For this numerical experiment the minimum direct gap, mean nearest-neighbour distance, electron affinity and surface energy of 17 films that contain arsenic were calculated with PBE, using VASP, and the results are collected in the following table.

\begin{tabular}{lrrrrrr}
\hline
crystal & crystal structure & film & minimum direct gap (eV) & mean nearest-neighbour distance (Å) & electron affinity (eV) & surface energy (J/m²) \\
\hline
AlB2AsP2(11-20) & P3m1 & 8.7 Å & 0.8 & 2.04 & 4.6 & 0.83 \\
Al5GaAs4P2(010) & Cm & 12.0 Å & 1.5 & 2.41 & 4.2 & 0.80 \\
Al3As2P(010) & Imm2 & 6.0 Å & 0.5 & 2.42 & 5.0 & 0.78 \\
AlGa3As2P2(010) & Cm & 8.0 Å & 1.6 & 2.39 & 4.0 & 0.66 \\
Al3Ga2As5(100) & I-4m2 & 8.1 Å & 1.4 & 2.46 & 4.1 & 0.65 \\
Al2In3As2P3(11-20) & R3m & 6.2 Å & 0.7 & 2.48 & 4.7 & 0.62 \\
Al5SbAs3P(11-20) & R3m & 8.2 Å & 1.2 & 2.45 & 4.2 & 0.61 \\
Al4SbAs2P(11-20) & R3m & 10.2 Å & 0.9 & 2.45 & 4.5 & 0.61 \\
LiBeAs(100) & P4/nmm & 11.3 Å & 1.6 & 2.38 & 3.0 & 0.57 \\
AlIn4As3P2(11-20) & R3m & 6.4 Å & 0.8 & 2.55 & 4.5 & 0.52 \\
GaIn5As6(010) & Cm & 6.5 Å & 0.8 & 2.61 & 4.3 & 0.50 \\
GaIn4As5(100) & Imm2 & 6.5 Å & 0.7 & 2.60 & 4.4 & 0.49 \\
GaIn2As2P(100) & Imm2 & 8.4 Å & 1.0 & 2.48 & 4.0 & 0.47 \\
Al3Ga2Sb2As3(010) & Cm & 4.2 Å & 1.6 & 2.48 & 3.7 & 0.45 \\
In3As2P(11-20) & P3m1 & 4.3 Å & 1.6 & 2.57 & 3.6 & 0.38 \\
In2SbAs(100) & Pmn2\_1 & 9.1 Å & 0.7 & 2.72 & 4.0 & 0.37 \\
NaAlAsI(110) & Fmmm & 5.9 Å & 0.8 & 2.62 & 3.7 & 0.18 \\
\hline
\end{tabular}

As a rule, though not without exceptions, the crystals with a larger mean nearest-neighbour distance are those with a lower surface energy. An exception to the trend appears when Al3Ga2As5(100) is compared with LiBeAs(100). The mean nearest-neighbour distance of Al3Ga2As5(100), 2.46 Å, is larger than that of LiBeAs(100), 2.38 Å, and still its surface energy is higher, 0.65 J/m² against 0.57 J/m². Another exception is found when GaIn5As6(010) is compared with Al3Ga2Sb2As3(010). With 2.61 Å against 2.48 Å, GaIn5As6(010) has the larger mean nearest-neighbour distance of the two, yet its surface energy is higher, namely 0.50 J/m² as opposed to 0.45 J/m² for Al3Ga2Sb2As3(010). Although the mean nearest-neighbour distance is almost identical for GaIn4As5(100) (2.60 Å) and NaAlAsI(110) (2.62 Å), their surface energy differs markedly, at 0.49 J/m² against 0.18 J/m². Within the table, In2SbAs(100) has the largest mean nearest-neighbour distance, at 2.72 Å, while AlB2AsP2(11-20) has the smallest, at 2.04 Å.